The numbers below are calculated, not measured. They give Fermi velocities for 9 crystals of two elements, from PBEsol+SOC runs in VASP. Before these runs, the structures were relaxed with a different method, PBE. The mean atomic mass only depends on the formula. It isn't one of the calculated values.

```
crystal,structure,mean atomic mass (u),mean Fermi velocity (×10⁵ m/s)
TiSi,I-4m2,38,3.9
TaN,rock salt,97,9.4
Si2Sn,P6/mmm,58,10.0
Si2Sn,antifluorite,58,10.0
InSi,I-4m2,71,10.1
GaSi,I-4m2,49,11.3
SiPb,I-4m2,118,11.3
SiGe,I-4m2,50,13.3
Si2Sn,I4/mmm,58,14.3
```

I see no clear link between mean atomic mass and Fermi velocity in this table. The highest Fermi velocity in the table belongs to Si2Sn (I4/mmm) (14.3 ×10⁵ m/s). The lowest belongs to TiSi (3.9 ×10⁵ m/s).